### Computed degree of spin polarisation near the Fermi level and maximum atomic spin moment for a set of crystals of space group F-43m

In this example, 9 crystals of space group F-43m are compared. Their degree of spin polarisation near the Fermi level and maximum atomic spin moment were calculated with PBE, using GPAW. The crystal structures used here had been relaxed beforehand with a different method, PBEsol.

| crystal | degree of spin polarisation (%) | max. spin moment of an atom (μB) |
|---|---|---|
| TaCo4W | 8.27 | 0.1 |
| AlCo4W | 12.34 | 0.3 |
| Co4WMo | 13.94 | 0.4 |
| CoCuAgSn | 34.30 | 0.7 |
| LaScFe4 | 24.21 | 1.9 |
| MnAlFeCo | 96.52 | 2.3 |
| Fe2NiSi | 49.13 | 2.5 |
| FeCoNi2 | 66.74 | 2.6 |
| MnAlFePt | 86.63 | 2.9 |

In general, the maximum atomic spin moment tends to be larger where the degree of spin polarisation near the Fermi level is higher. This is a tendency, not a strict rule. Not all crystals follow the trend, as MnAlFeCo and FeCoNi2 show. The degree of spin polarisation near the Fermi level is higher for MnAlFeCo (96.52 % versus 66.74 %), but the maximum atomic spin moment of MnAlFeCo, 2.3 μB, is smaller than that of FeCoNi2, 2.6 μB. Of all crystals in the table, MnAlFePt has the largest maximum atomic spin moment, 2.9 μB, while TaCo4W has the smallest maximum atomic spin moment, 0.1 μB.